Computed net spin moment per atom and band gap for crystals of space group R-3

Calculated with r2SCAN+rVV10 in VASP 6.6.1, the net spin moment per atom and band gap of 6 crystals of space group R-3 are collected in the table below. The crystal structures had been relaxed with rev-vdW-DF2 before these calculations. The mean atomic mass is not a calculated result but follows from the formula.

| crystal | net moment per atom (μB) | mean atomic mass (u) | band gap (eV) |
|---|---|---|---|
| CrCl3 | 0.75 | 39.6 | 2.4 |
| Ag2ReCl6 | 0.33 | 68.3 | 1.3 |
| CrBr3 | 0.75 | 72.9 | 1.9 |
| FeBr3 | 1.25 | 73.9 | 0.8 |
| CrSiTe3 | 0.60 | 92.6 | 0.5 |
| MnPTe3 | 0.60 | 93.7 | 0.0 |

The band gap and the mean atomic mass tend to move in opposite directions: crystals with a larger band gap mostly show a lower mean atomic mass. An exception is CrBr3 against Ag2ReCl6: CrBr3 has the larger band gap of the two (1.9 eV against 1.3 eV), yet its mean atomic mass of 72.9 u is higher than that of Ag2ReCl6 (68.3 u). Of the entries, 3 contain chromium, and their mean band gap is 1.6 eV, compared with 0.7 eV for the remaining crystals. Of all entries, CrCl3 shows the largest band gap and MnPTe3 the smallest, with 2.4 eV and 0.0 eV respectively.